This table gives calculated elastic constant C44, mean nearest-neighbour distance and elastic constant C12 for 13 crystals of space group I-4 that contain oxygen. The method is MACE-MPA-0, and the calculations were done in MACE.

| crystal | C44 (GPa) | mean nearest-neighbour distance (Å) | C12 (GPa) |
|---|---|---|---|
| AlNO4 | 31.9 | 1.45 | 12.77 |
| SiGeSn2O8 | 27.3 | 1.80 | 202.70 |
| YNbGe2O8 | 52.4 | 1.86 | 153.96 |
| BAsO4 | 48.6 | 1.52 | −15.12 |
| ZrHfVGeO8 | 26.6 | 1.88 | 186.66 |
| Ga2CdO4 | 39.5 | 1.92 | 65.34 |
| RbLaAu4O8 | 36.6 | 2.12 | 58.05 |
| AgSnBO4 | 17.8 | 1.69 | 72.35 |
| MgCu4O5 | 36.3 | 1.96 | 119.26 |
| ScHf2TaO8 | 7.8 | 2.01 | 132.22 |
| HfNbGe2O8 | 73.3 | 1.86 | 148.65 |
| AlPO4 | 17.5 | 1.57 | −27.58 |
| HfGe2SnO8 | 47.9 | 1.85 | 162.91 |

The elastic constant C44 and the elastic constant C12 show no clear relation in this table. Crystals that contain germanium, 5 in all, average 45.5 GPa in elastic constant C44, against 29.5 GPa for the rest.